For 12 crystals that contain silicon, the density and volume per atom given below were calculated with PBE, using VASP 6.6.1. The column of mean atomic mass depends only on the formula of each crystal, not on the calculations.

| crystal | mean atomic mass (u) | density (g/cm³) | volume per atom (Å³) |
|---|---|---|---|
| Hf2NbNiSi4 (Pm) | 77.61 | 8.2 | 15.66 |
| TiTaSi2 (Pmm2) | 71.25 | 7.7 | 15.32 |
| Si2Ge2Sn (R3m) | 64.03 | 4.3 | 24.49 |
| Ni4SiGe3 (I4mm) | 60.09 | 7.7 | 13.00 |
| V6SiGe (Pm-3) | 50.80 | 6.4 | 13.25 |
| Ta2Si3C5 (P3m1) | 50.62 | 7.0 | 12.01 |
| SiGeSn6O16 (Immm) | 44.54 | 6.4 | 11.62 |
| Fe5SiB2 (I4/mcm) | 41.12 | 7.0 | 9.76 |
| Na2Al2SiAs (P4mm) | 33.83 | 2.6 | 21.79 |
| HfSi3O8 (P2/m) | 32.56 | 5.9 | 9.15 |
| Sc2CdSi2O8 (P-3c1) | 29.73 | 3.4 | 14.60 |
| ZrSi2GeO8 (P3m1) | 29.00 | 2.3 | 21.36 |

The density ranges from 2.3 g/cm³ for ZrSi2GeO8 to 8.2 g/cm³ for Hf2NbNiSi4. The density and the mean atomic mass tend to increase together across the table. Although Fe5SiB2 has a higher density than Si2Ge2Sn (7.0 g/cm³ and 4.3 g/cm³), its mean atomic mass of 41.12 u is lower than the 64.03 u of Si2Ge2Sn. Fe5SiB2 has the lighter atoms, yet Si2Ge2Sn is less dense. The reason is the larger volume per atom of Si2Ge2Sn, 24.49 Å³ as against 9.76 Å³. The mean density is 4.5 g/cm³ for the 4 crystals that contain oxygen and 6.4 g/cm³ for the rest.

Densities obtained with PBE are usually slightly lower than measured, since the calculated volumes are slightly larger.